## How point defects in crystals that contain oxygen compare in distance to the site's neighbours, change in volume per atom, gap between filled and empty levels and maximum atomic spin moment

The distance to the site's neighbours, change in volume per atom, gap between filled and empty levels and maximum atomic spin moment of 8 point defects in crystals that contain oxygen fill the table below. None of these numbers is measured. The unnamed code computes them all with r2SCAN.

<table>
<tr><th>crystal</th><th>crystal structure</th><th>defect</th><th>mean distance to neighbours (Å)</th><th>change in volume (%)</th><th>gap between filled and empty levels (eV)</th><th>max. spin moment of an atom (μB)</th></tr>
<tr><td>HfSnO4</td><td>Pmma</td><td>12.5% N</td><td>2.029</td><td>-0.715</td><td>1.55</td><td>0.678</td></tr>
<tr><td>ZrO2</td><td>I4_1/amd</td><td>N-doped, cell of 30 atoms</td><td>2.170</td><td>0.633</td><td>1.47</td><td>0.645</td></tr>
<tr><td>MgSiO3</td><td>Cmcm</td><td>25% Bi</td><td>2.366</td><td>28.399</td><td>0.79</td><td>0.420</td></tr>
<tr><td>MgAl2O4</td><td>Cmcm</td><td>P-doped, cell of 70 atoms</td><td>2.249</td><td>3.010</td><td>1.70</td><td>0.409</td></tr>
<tr><td>ScNbO4</td><td>P2/c</td><td>Ge-doped, cell of 48 atoms</td><td>1.911</td><td>-0.975</td><td>0.07</td><td>0.329</td></tr>
<tr><td>SiGeO4</td><td>C2</td><td>12.5% Al</td><td>1.732</td><td>1.639</td><td>0.11</td><td>0.235</td></tr>
<tr><td>Mg2SiO4</td><td>P-3m1</td><td>Ga-doped, cell of 42 atoms</td><td>1.848</td><td>1.158</td><td>0.07</td><td>0.207</td></tr>
<tr><td>CaSnO3</td><td>R-3</td><td>12.5% Ga</td><td>2.028</td><td>-1.048</td><td>0.00</td><td>0.121</td></tr>
</table>

Crystals with a larger gap between filled and empty levels mostly have a larger maximum atomic spin moment as well. The trend does not hold for P-doped MgAl2O4 and N-doped ZrO2. The gap between filled and empty levels of P-doped MgAl2O4 (1.70 eV) exceeds that of N-doped ZrO2 (1.47 eV), while the maximum atomic spin moment of P-doped MgAl2O4 (0.409 μB) is smaller than the 0.645 μB of N-doped ZrO2. HfSnO4 with 12.5% N has the largest maximum atomic spin moment in the table, 0.678 μB, while CaSnO3 with 12.5% Ga has the smallest, 0.121 μB.